**Results for crystals that contain strontium: volume per atom, formation energy and band gap**

The table below gives the volume per atom, formation energy and band gap of 13 crystals that contain strontium, all calculated with MS2 in VASP.

```
crystal             volume per atom (Å³)  formation energy (eV/atom)  band gap (eV)
Sr2ZrHfO6 (C2/m)                    13.7                     -3.5274           4.04
Sr2TaAlO6 (Fm-3m)                   11.8                     -3.2598           3.83
Sr2HfSnO6 (C2/m)                    13.4                     -3.0325           4.54
K2SrTa2O7 (I4/mmm)                  14.4                     -2.8742           2.25
SrCl2 (fluorite)                    28.6                     -2.6521           5.99
SrCl2 (Pnnm)                        33.6                     -2.6035           5.96
Sr2TiPbO6 (Amm2)                    13.9                     -2.5405           1.06
K2SrSb2O7 (I4/mmm)                  14.3                     -2.0178           0.93
SrPd2Sb2 (I4/mmm)                   23.3                     -0.8007           0.00
SrPd2As2 (I4/mmm)                   19.6                     -0.7963           0.00
SrPd2Ge2 (I4/mmm)                   19.7                     -0.7347           0.00
SrGa2Pd2 (I4/mmm)                   20.0                     -0.6973           0.00
SrH2 (fluorite)                     16.8                     -0.6503           1.32
```

Averaged over the 4 crystals that contain palladium, the band gap is 0.00 eV. For the others it is 3.32 eV. The table suggests that the band gap tends to be smaller in crystals whose formation energy is higher, at least as a rule.

SrH2 has a higher formation energy than SrPd2Sb2 (-0.6503 eV/atom against -0.8007 eV/atom), but its band gap, 1.32 eV, is larger than that of SrPd2Sb2, 0.00 eV. There's a further case with SrCl2 (fluorite) and Sr2ZrHfO6. Of the two, SrCl2 (fluorite) has the higher formation energy, -2.6521 eV/atom compared with -3.5274 eV/atom, but its band gap of 5.99 eV is larger than the 4.04 eV of Sr2ZrHfO6.